## Computed volume per atom and density for crystals of space group P4/mbm

For 11 crystals of space group P4/mbm, the table gives volume per atom and density as calculated with PBE in the unnamed plane-wave code. Mean atomic masses are taken from the formula and are not results of the calculations.

```
crystal  volume per atom (Å³)  density (g/cm³)  mean atomic mass (u)
Li                       20.9             0.55                   6.9
TaI3                     40.7             5.73                 140.4
Be3H2                     6.4             1.51                   5.8
As                       22.1             5.64                  74.9
Te                       39.1             5.42                 127.6
BiP2                     25.6             5.86                  90.3
Al2Pt                    16.8             8.21                  83.0
KBeCl3                   20.6             2.49                  30.9
In                       31.3             6.10                 114.8
Si3Br2                   24.2             3.35                  48.8
K3F2                     31.5             1.64                  31.1
```

Al2Pt shows the highest density here (8.21 g/cm³), Li the lowest (0.55 g/cm³). In most cases, the density is higher where the mean atomic mass is higher.

TaI3 runs against this: its mean atomic mass is higher than that of Al2Pt (140.4 u against 83.0 u), yet its density, 5.73 g/cm³, is lower than the 8.21 g/cm³ of Al2Pt. Although its atoms are heavier, TaI3 is the less dense of the two because they take up more room: a volume per atom of 40.7 Å³ against 16.8 Å³ for Al2Pt. Density is the mean atomic mass divided by the volume per atom, so the extra room outweighs the extra mass. Densities from PBE are usually slightly too low, because the volumes it gives are usually slightly larger than measured.